r2SCAN calculations in GPAW gave the band gaps listed here for 10 crystals of the CdI2 type. The structures were relaxed beforehand with r2SCAN+D3(BJ), a different method. The mean atomic mass column is derived from the formula, not computed.

| crystal | band gap (eV) | mean atomic mass (u) |
|---|---|---|
| HfSe2 | 0.81 | 112.14 |
| TiTe2 | 0.00 | 101.02 |
| HfS2 | 1.35 | 80.87 |
| VS2 | 0.00 | 38.35 |
| HfTe2 | 0.00 | 144.56 |
| PtO2 | 1.61 | 75.69 |
| TiSe2 | 0.00 | 68.60 |
| SnSe2 | 0.92 | 92.22 |
| ZrSe2 | 0.60 | 83.06 |
| SnS2 | 1.76 | 60.94 |

Down the group, the band gap rises step by step: TiSe2 0.00 eV, ZrSe2 0.60 eV, HfSe2 0.81 eV. The band gap says little about the mean atomic mass in this set of crystals.